# A table of Fermi velocity and density of states near the Fermi level for crystals of space group R-3m that contain ruthenium

Using VASP with LAK, the Fermi velocity and density of states near the Fermi level were calculated for 7 crystals of space group R-3m that contain ruthenium. The table below shows what came out. These calculations did not relax the structures themselves. The structures had already been relaxed with PBEsol. We should keep in mind that the mean atomic mass is not a calculated result. It is simply read off from the formula.

| crystal | mean atomic mass (u) | mean Fermi velocity (×10⁵ m/s) | DOS within 0.2 eV of the Fermi level (states/eV per atom) |
|---|---|---|---|
| TaRu | 141.0 | 4.2 | 1.06 |
| NbRu | 97.0 | 4.5 | 1.15 |
| NiRu | 79.9 | 3.3 | 1.40 |
| TiRu | 74.5 | 5.6 | 0.71 |
| Co3Ru | 69.5 | 4.5 | 0.69 |
| CoNi2Ru | 69.3 | 3.4 | 1.12 |
| RuSi | 64.6 | 6.8 | 0.48 |

The Fermi velocity spans a range from 3.3 ×10⁵ m/s for NiRu up to 6.8 ×10⁵ m/s for RuSi. These are the lowest and highest values in the table. There is a tendency in the table: where the Fermi velocity is higher, the density of states near the Fermi level is usually lower. It is a tendency, not a strict law, so some crystals may not follow it. We can see an exception when we compare NbRu with TaRu. NbRu has the higher Fermi velocity (4.5 ×10⁵ m/s against 4.2 ×10⁵ m/s), and yet its density of states near the Fermi level of 1.15 states/eV per atom is higher than the 1.06 states/eV per atom of TaRu.